**Table of density of states near the Fermi level and volume per atom for crystals that contain molybdenum**

This table holds density of states near the Fermi level and volume per atom for 11 crystals that contain molybdenum. The values come from r2SCAN calculations run in VASP. The column for mean atomic mass is taken from the formula, not from the calculations.

| crystal | mean atomic mass (u) | DOS within 0.2 eV of the Fermi level (states/eV per atom) | volume per atom (Å³) |
|---|---|---|---|
| MoO2 (rutile) | 42.65 | 0.2 | 11.46 |
| Zr2TaMoC4 (C2/m) | 63.42 | 0.3 | 11.78 |
| TaW3Mo2 (Cm) | 154.06 | 0.4 | 16.16 |
| NbW3Mo2 (Amm2) | 139.39 | 0.4 | 16.15 |
| MoP (P6_3/mmc) | 63.46 | 0.4 | 14.46 |
| WMo (R3) | 139.90 | 0.4 | 16.08 |
| Ti2MoCN2 (I4mm) | 38.62 | 0.4 | 9.93 |
| TaMo7 (C2/m) | 106.57 | 0.5 | 15.95 |
| W3Mo5 (Cmm2) | 128.91 | 0.5 | 15.81 |
| RhRu3W2Mo2 (Pm) | 120.71 | 0.8 | 14.68 |
| Nb2Co3Mo (R-3m) | 76.43 | 1.0 | 13.55 |

- Crystals with a higher mean atomic mass mostly have a larger volume per atom as well.
- WMo and NbW3Mo2 go against this. The mean atomic mass is 139.90 u for WMo and 139.39 u for NbW3Mo2, while the volume per atom is 16.08 Å³ for WMo and 16.15 Å³ for NbW3Mo2, so WMo has the smaller volume per atom despite its higher mean atomic mass.
- A close match in mean atomic mass does not mean a close volume per atom: Zr2TaMoC4 (63.42 u, 11.78 Å³) and MoP (63.46 u, 14.46 Å³) show this.
- Of the crystals in the table, 5 contain tungsten. Their mean volume per atom is 15.78 Å³, and that of the others is 12.86 Å³.